I have now computed elastic constant C11, volume per atom and elastic constant C12 for 6 crystals that contain tin with MACE-MPA-0, running MACE, and the results are collected in the following table.

| crystal | C11 (GPa) | volume per atom (Å³) | C12 (GPa) |
|---|---|---|---|
| Cs2SiSnO4 (P-3m1) | 84.2 | 16.875 | 90.00 |
| Au2PdSn (Heusler) | 91.3 | 18.591 | 114.73 |
| Mn2AlGaSn2 (P4mm) | 116.9 | 17.837 | 24.55 |
| Si6GeSn (P-42m) | 116.9 | 22.544 | 57.50 |
| InCu9SnSb (P4mm) | 145.0 | 14.542 | 87.86 |
| Nb15Sn (Pm-3m) | 249.9 | 18.361 | 132.80 |

I looked for a trend between elastic constant C12 and elastic constant C11 but found none that is clear in these data. I find the highest elastic constant C11 for Nb15Sn, at 249.9 GPa, and the lowest elastic constant C11 for Cs2SiSnO4, at 84.2 GPa.